Below are the volume per atom and density of 6 elemental crystals. The calculations used PBE+D3(BJ) as implemented in the unnamed code.

| crystal | structure | volume per atom (Å³) | density (g/cm³) |
|---|---|---|---|
| Fe | bcc | 11.0 | 8.4 |
| Se | hcp | 20.9 | 6.3 |
| Ge | diamond | 23.1 | 5.2 |
| Ge | P-3m1 | 24.0 | 5.0 |
| Te | P3_121 | 32.1 | 6.6 |
| Rb | C2/c | 90.3 | 1.6 |

The volume per atom ranges from 11.0 Å³ for Fe to 90.3 Å³ for Rb. There is a tendency for the volume per atom to be smaller when the density is higher.

The tendency does not hold for Te and Ge (diamond). Although Te has a higher density (6.6 g/cm³ against 5.2 g/cm³), its volume per atom of 32.1 Å³ is larger than the 23.1 Å³ of Ge (diamond). Comparing Te with Ge (diamond), the volume per atom points to a lower density for Te. The heavier atoms of Te, 127.60 u on average against 72.63 u, reverse this and make Te the denser crystal.